# Crystals of space group Cm that contain nitrogen, calculated minimum direct gaps

We ran GLLB-SC calculations in GPAW 26.7.0 for 11 crystals of space group Cm that contain nitrogen. The table shows the resulting minimum direct gaps. The geometries come from an earlier relaxation with PBEsol. The column for mean atomic mass comes from the formula alone.

```
crystal       mean atomic mass (u)  minimum direct gap (eV)
HfSi2GePb2N8                    60                     0.55
AlIn5N6                         57                     0.88
Zr2HfSi2GeN8                    43                     1.96
ScGaIn2N4                       50                     2.06
AlGa5In2N8                      45                     2.25
YSc5InN7                        38                     2.38
YScGaN3                         41                     2.54
Ti4SN4O                         30                     3.63
Sc2Al3Ga2N7                     29                     4.23
Al7InN8                         26                     4.33
Al2GaN3                         28                     5.24
```

Al2GaN3 has the largest minimum direct gap here (5.24 eV). HfSi2GePb2N8 has the smallest (0.55 eV). In this table, the minimum direct gap tends to drop as the mean atomic mass rises. An example against the trend: ScGaIn2N4 has a mean atomic mass of 50 u, Zr2HfSi2GeN8 one of 43 u. The minimum direct gap of ScGaIn2N4 is 2.06 eV, which is larger than 1.96 eV for Zr2HfSi2GeN8.